**Calculated surface energy and band gap for films that contain arsenic**

What follows are calculated surface energy and band gap for 7 films that contain arsenic. I did the calculations in VASP at the PBEsol level.

| crystal | crystal structure | film | surface energy (J/m²) | band gap (eV) |
|---|---|---|---|---|
| Al2InAsN2(11-20) | P3m1 | 3.5 Å | 0.592 | 1.780 |
| GaInAs2(11-20) | P3m1 | 8.3 Å | 0.478 | 1.226 |
| Ga3In2As5(11-20) | R3m | 8.3 Å | 0.561 | 0.991 |
| Al4SbAsP2(11-20) | R3m | 8.0 Å | 0.715 | 0.830 |
| Al4GaAs2P3(11-20) | R3m | 5.9 Å | 0.932 | 0.285 |
| BaCu2As2(101) | I4/mmm | 3.9 Å | 0.748 | 0.000 |
| PtAs(11-20) | NiAs type | 5.8 Å | 0.859 | 0.000 |

The spread in surface energy is set by Al4GaAs2P3(11-20), at 0.932 J/m², and GaInAs2(11-20), at 0.478 J/m². As far as I can see, surface energy tends to drop as band gap rises in this set. One case that goes against this is Al4GaAs2P3(11-20) and BaCu2As2(101): Al4GaAs2P3(11-20) has the larger band gap of the two (0.285 eV against 0.000 eV), yet its surface energy of 0.932 J/m² is higher than the 0.748 J/m² of BaCu2As2(101). Split by whether they contain indium, the crystals give mean surface energies of 0.544 J/m² (those 3) and 0.814 J/m² (the rest).